Calculated formation energy and band gap on the k-point mesh of crystals that contain sodium

The table lists the formation energy and band gap on the k-point mesh of 13 crystals that contain sodium, calculated with PBE+U in VASP. Zero stands for any gap under 0.1 eV. The column for mean atomic mass is taken from the formula of each crystal rather than calculated.

| crystal | mean atomic mass (u) | formation energy (eV/atom) | gap on the k-point mesh (eV) |
|---|---|---|---|
| Na4CoP2O8 (P-1) | 22.7 | -2.45 | 3.2 |
| Na2MnSi2O6 (Fdd2) | 23.0 | -2.75 | 2.9 |
| Na5NiO4 (Pmn2_1) | 23.8 | -1.43 | 2.0 |
| KNa3Cr2F12 (P-4m2) | 24.4 | -2.86 | 1.8 |
| KNa4MnO4 (Pmn2_1) | 25.0 | -1.66 | 1.5 |
| Na2NiF4 (Pbam) | 25.8 | -2.73 | 5.2 |
| Na3Cr6O13 (C2/m) | 26.8 | -2.00 | 0.0 |
| NaCoF3 (Pnma) | 27.8 | -2.63 | 3.4 |
| NaV11O17 (Cm) | 29.5 | -2.43 | 1.1 |
| Na2Mn2Ga2O7 (P-3m1) | 31.3 | -1.70 | 0.0 |
| NaVPdF6 (P31c) | 32.7 | -2.57 | 1.1 |
| Na2Co3PdO6 (C2/m) | 35.4 | -1.30 | 1.1 |
| NaV6Au2O12 (P-3) | 43.6 | -1.92 | 0.0 |

Crystals with a larger band gap on the k-point mesh mostly have a lower mean atomic mass. NaCoF3 goes against this tendency. Its band gap on the k-point mesh is larger than that of KNa3Cr2F12 (3.4 eV against 1.8 eV), yet its mean atomic mass is higher (27.8 u against 24.4 u). The 9 crystals that contain oxygen have a mean band gap on the k-point mesh of 1.3 eV, the others one of 2.9 eV.